## Crystals of space group P4/nmm that contain fluorine: lattice parameter a and minimum direct gap

This table records the lattice parameter a and minimum direct gap calculated for 8 crystals of space group P4/nmm that contain fluorine. SIESTA 5.4.2 was used with vdW-DF-cx throughout. No calculation was needed for the mean atomic mass, which followed from the formula.

| crystal | a (Å) | minimum direct gap (eV) | mean atomic mass (u) |
|---|---|---|---|
| BaCdAsF | 4.409 | 1.02 | 85.9 |
| BaZnAsF | 4.230 | 0.38 | 74.2 |
| BaSrF4 | 4.225 | 6.80 | 50.2 |
| SrMgF4 | 3.794 | 5.96 | 31.3 |
| BaMgAsF | 4.404 | 1.73 | 63.9 |
| PbIF | 4.256 | 1.60 | 117.7 |
| SrCdF4 | 3.961 | 3.90 | 46.0 |
| SrCaF4 | 3.978 | 7.04 | 33.9 |

The lattice parameter a tended to follow the mean atomic mass. Crystals whose mean atomic mass was higher generally showed a larger lattice parameter a. The tendency did not hold for BaZnAsF and BaMgAsF. BaZnAsF had a mean atomic mass of 74.2 u and a lattice parameter a of 4.230 Å, while BaMgAsF had 63.9 u and 4.404 Å, so the higher mean atomic mass came with the smaller lattice parameter a. A mean lattice parameter a of 3.990 Å was found for the 4 crystals that contain strontium, compared with 4.325 Å for the remaining ones.